## Defect formation energy and maximum shift of a host atom of silicon vacancies

For 19 silicon vacancies, the defect formation energy and maximum shift of a host atom were calculated with MACE-MPA-0. The calculations were done in MACE. The table shows the results.

| crystal | crystal structure | defect | defect formation energy (eV) | max. shift of a host atom (Å) |
|---|---|---|---|---|
| ZrTiPt2Si4 | Pm | Si vacancy (site 1 of 4), cell of 31 atoms | 0.3 | 0.25 |
| Si3Sn | P3m1 | Si vacancy (next to 1 Si and 3 Sn), cell of 35 atoms | 0.8 | 0.45 |
| SiSn | zinc blende | Si vacancy, cell of 31 atoms | 0.9 | 0.28 |
| SiGe3Sn2 | P3m1 | Si vacancy (next to 4 Sn), cell of 35 atoms | 1.0 | 0.58 |
| HfTiSi4 | Amm2 | Si vacancy (site 2 of 4), cell of 29 atoms | 1.0 | 0.25 |
| Si3Sn2 | R3m | Si vacancy (site 6 of 6), cell of 29 atoms | 1.0 | 0.52 |
| Ti2SiGe | Pmmm | Si vacancy, cell of 31 atoms | 1.6 | 0.20 |
| Si15Ge | Cm | Si vacancy (site 14 of 15), cell of 47 atoms | 1.8 | 0.41 |
| SiGe2 | P3m1 | Si vacancy (next to 4 Ge), cell of 35 atoms | 2.1 | 0.39 |
| Si8Ge3Sn | P3m1 | Si vacancy (site 6 of 8), cell of 35 atoms | 2.1 | 0.40 |
| Si14GeSn | P-42m | Si vacancy (site 1 of 5), cell of 31 atoms | 2.3 | 0.61 |
| W2SiGe | Pmm2 | Si vacancy, cell of 31 atoms | 2.5 | 0.22 |
| Si3Ge | Imm2 | Si vacancy (next to 1 Ge and 3 Si), +1% biaxial strain in the (010) plane, cell of 31 atoms | 2.5 | 0.80 |
| Si7Ge | R3m | Si vacancy (site 4 of 7), cell of 31 atoms | 2.6 | 0.34 |
| Si11Ge | P3m1 | Si vacancy (site 10 of 11), cell of 35 atoms | 2.8 | 0.35 |
| Si2GeN4 | Pm | Si vacancy (site 1 of 4), cell of 27 atoms | 11.5 | 0.18 |
| Mg2SiGeN4 | I-4 | Si vacancy, cell of 39 atoms | 12.2 | 0.22 |
| Sc2ZnSiO6 | P2_1/c | Si vacancy, cell of 39 atoms | 12.2 | 0.32 |
| HfSi3O8 | C2 | Si vacancy (site 2 of 2), cell of 23 atoms | 13.1 | 1.35 |

Knowing the maximum shift of a host atom of a crystal in this table does not help much to guess its defect formation energy. The defect formation energy ranges from 0.3 eV for the Si vacancy in ZrTiPt2Si4 to 13.1 eV for the Si vacancy in HfSi3O8.

All defects here carry no charge. The energies refer to atoms exchanged with the pure elements.